# Computed band gap and ionisation energy of films that contain germanium

This table gives calculated values of the band gap and ionisation energy for 7 films that contain germanium. The calculations used AM05 and were carried out in SIESTA 5.4.2. The calculations rest on crystal structures obtained beforehand by relaxation with r2SCAN.

| crystal | crystal structure | film | band gap (eV) | ionisation energy (eV) |
|---|---|---|---|---|
| Ge2Sb2Te5(010) | Cm | 6.0 Å | 0.703 | 4.443 |
| SiGeO4(001) | P2_1/c | 7.0 Å | 2.913 | 6.877 |
| GeSnO4(100) | I-4m2 | 5.8 Å | 1.175 | 6.131 |
| SiGe2(101) | I4_1/amd | 7.7 Å, H-capped | 1.353 | 4.375 |
| TiGeO4(001) | P2_1/c | 7.4 Å | 1.769 | 6.330 |
| Si2Ge3Sn(010) | Imm2 | 12.1 Å, H-capped | 0.704 | 4.024 |
| Ti2Pt2SiGe(11-20) | R3m | 10.4 Å | 0.151 | 3.883 |

The band gap and the ionisation energy vary largely in the same direction: a larger band gap usually coincides with a higher ionisation energy. One deviation concerns SiGe2(101) and Ge2Sb2Te5(010). The band gap is larger for SiGe2(101), at 1.353 eV against 0.703 eV, but the ionisation energy of SiGe2(101), 4.375 eV, is lower than that of Ge2Sb2Te5(010), 4.443 eV. The band gap ranges from 0.151 eV for Ti2Pt2SiGe(11-20) to 2.913 eV for SiGeO4(001).